**Density, density of states near the Fermi level and volume per atom of crystals of four elements**

In this example, 7 crystals of four elements are compared. Their density, density of states near the Fermi level and volume per atom were calculated with revPBE, using SIESTA. Unlike the other values, the mean atomic mass is not a calculated result. It is taken from the formula.

| crystal | mean atomic mass (u) | density (g/cm³) | DOS within 0.2 eV of the Fermi level (states/eV per atom) | volume per atom (Å³) |
|---|---|---|---|---|
| ZrHfCN (Cm) | 73.9 | 9.78 | 0.2 | 12.553 |
| CoNiSiGe (Pmn2_1) | 54.6 | 7.01 | 0.4 | 12.924 |
| Sr2NbRuO6 (I4/m) | 46.5 | 5.92 | 0.3 | 13.041 |
| Sr2ZrNbO6 (P4/mmm) | 45.5 | 5.32 | 0.2 | 14.219 |
| Ba2CaOsO6 (Fm-3m) | 60.1 | 6.47 | 0.5 | 15.413 |
| Ba2CdGeO5 (Pmm2) | 60.0 | 5.57 | 0.2 | 17.872 |
| GaInSbAs (R3m) | 95.3 | 5.04 | 0.1 | 31.405 |

The largest volume per atom in the table is found for GaInSbAs (31.405 Å³), and the smallest volume per atom for ZrHfCN (12.553 Å³). As a rule, crystals with a higher density are seen to have a smaller volume per atom, although there are exceptions. Not all crystals follow the trend, as Ba2CaOsO6 and Sr2NbRuO6 show. The density is higher for Ba2CaOsO6 (6.47 g/cm³ versus 5.92 g/cm³), but the volume per atom of Ba2CaOsO6, 15.413 Å³, is larger than that of Sr2NbRuO6, 13.041 Å³. Density is mean atomic mass divided by volume per atom. Ba2CaOsO6 has the larger volume per atom, but its mean atomic mass of 60.1 u exceeds the 46.5 u of Sr2NbRuO6, and this makes Ba2CaOsO6 the denser crystal.